Here are calculated values for 14 selenium vacancies, covering outward shift of the neighbours and maximum gap near the Fermi level, obtained with PBE using GPAW 26.7.0.

\begin{tabular}{lrrrr}
\hline
crystal & crystal structure & defect & mean outward shift of neighbours (Å) & max. gap near the Fermi level (eV) \\
\hline
K2Pt4Se3S3 & Cm & Se vacancy (site 1 of 2), cell of 23 atoms & -0.11 & 0.3 \\
PdSeO3 & – & Se vacancy, sheet, cell of 19 atoms & -0.22 & 0.4 \\
Bi3SbTe3Se3 & – & Se vacancy (next to 3 Bi), sheet, cell of 19 atoms & -0.07 & 0.4 \\
GaCuSeS & I2\_12\_12\_1 & Se vacancy, cell of 31 atoms & 0.03 & 0.5 \\
PtSe2 & – & Se vacancy, sheet, cell of 35 atoms & -0.01 & 0.6 \\
MnSe & R-3m & Se vacancy, cell of 27 atoms & -0.55 & 0.6 \\
ZnCd5Se5S & Pm & Se vacancy (site 4 of 5), cell of 23 atoms & -0.14 & 0.8 \\
GaSe & – & Se vacancy, sheet, cell of 35 atoms & -0.26 & 0.8 \\
Cd2HgSeS2 & P3m1 & Se vacancy, +1.6\% biaxial strain in the (0001) plane, cell of 23 atoms & -0.16 & 1.0 \\
Mo3Se2S4 & – & Se vacancy, sheet, cell of 35 atoms & 0.00 & 1.0 \\
Ga2Se3 & Cc & Se vacancy (site 3 of 3), cell of 29 atoms & -0.08 & 1.3 \\
TaCu3Se4 & P-43m & Se vacancy, cell of 31 atoms & -0.19 & 1.3 \\
Cd4SeS3 & P-43m & Se vacancy, cell of 31 atoms & -0.35 & 1.5 \\
Ga2SeS & – & Se vacancy, sheet, cell of 47 atoms & -0.08 & 1.6 \\
\hline
\end{tabular}

Looking at the maximum gap near the Fermi level, the extremes are the Se vacancy in Ga2SeS at 1.6 eV and the Se vacancy in K2Pt4Se3S3 at 0.3 eV. Sorting by maximum gap near the Fermi level tells little about the outward shift of the neighbours here, as the two do not appear to be related.